## Fluorine-doped crystals: calculated distance to the site's neighbours and change in volume per atom

Below are the calculated distance to the site's neighbours and change in volume per atom of 16 fluorine-doped crystals. All values come from PET-OMAD-S calculations in UPET 0.3.1.

| crystal | crystal structure | defect | mean distance to neighbours (Å) | change in volume (%) |
|---|---|---|---|---|
| Mg2ZnO3 | I4/mmm | F-doped, cell of 30 atoms | 2.230 | 2.07 |
| HfWO5 | Pm | F-doped, cell of 28 atoms | 2.009 | -1.04 |
| AgO | P4_2/mmc | F-doped, cell of 32 atoms | 2.242 | 1.13 |
| Hf2Nb2PC2N | I4/mmm | F-doped, cell of 32 atoms | 2.499 | 1.30 |
| MoN | P6_3/mmc | F-doped, cell of 32 atoms | 2.360 | 2.14 |
| WC | WC type | F-doped, −1.5% biaxial strain in the (0001) plane, cell of 36 atoms | 2.269 | 0.74 |
| Nb2Cr2CN | P4mm | F-doped, cell of 24 atoms | 2.282 | 1.21 |
| TaNb3C2 | P3m1 | F-doped, cell of 24 atoms | 2.317 | 0.44 |
| LuH2 | fluorite | F-doped, cell of 24 atoms | 2.209 | 1.12 |
| ZrHfCO | R3m | F-doped, cell of 28 atoms | 2.449 | 1.02 |
| Ti2CN | R-3m | F-doped, cell of 28 atoms | 2.270 | 1.36 |
| CdO | rock salt | F-doped, cell of 32 atoms | 2.436 | 1.06 |
| KTaO3 | cubic perovskite | F-doped, cell of 35 atoms | 2.202 | 0.78 |
| ZnSiH6 | Imma | F-doped, cell of 32 atoms | 1.708 | 1.26 |
| RuO2 | P4_2/mnm | F-doped, cell of 24 atoms | 2.075 | 0.90 |
| Cu2O | Pn-3m | F-doped, cell of 24 atoms | 2.001 | 2.86 |

The largest change in volume per atom belongs to F-doped Cu2O (2.86 %). The smallest belongs to F-doped HfWO5 (-1.04 %). No clear link between the distance to the site's neighbours and the change in volume per atom is apparent in these data.

With nearly equal distance to the site's neighbours, 2.009 Å for F-doped HfWO5 and 2.001 Å for F-doped Cu2O, the two crystals still differ clearly in change in volume per atom, -1.04 % compared with 2.86 %. The 3 crystals that contain hafnium have a mean change in volume per atom of 0.43 %. For the others, the mean is 1.31 %.